Below are 9 crystals of space group Pmn2_1 that contain oxygen with their minimum direct gap and mean nearest-neighbour distance. The values come from calculations with PBEsol, run in VASP.

| crystal | minimum direct gap (eV) | mean nearest-neighbour distance (Å) |
|---|---|---|
| Li2AlGaO4 | 3.8 | 1.831 |
| RbNaLi2O2 | 1.6 | 2.102 |
| MgCdSn2O6 | 1.6 | 2.085 |
| GaHO2 | 3.4 | 1.380 |
| InHO2 | 2.0 | 1.433 |
| ZrSnO4 | 2.2 | 2.074 |
| Li3VO4 | 4.1 | 1.805 |
| YTi2AuO6 | 1.2 | 1.942 |
| AlHO2 | 6.0 | 1.361 |

Where the minimum direct gap is larger, the mean nearest-neighbour distance is mostly smaller. One exception is Li2AlGaO4 against InHO2. Li2AlGaO4 has the larger minimum direct gap (3.8 eV against 2.0 eV), but its mean nearest-neighbour distance is larger: 1.831 Å against 1.433 Å.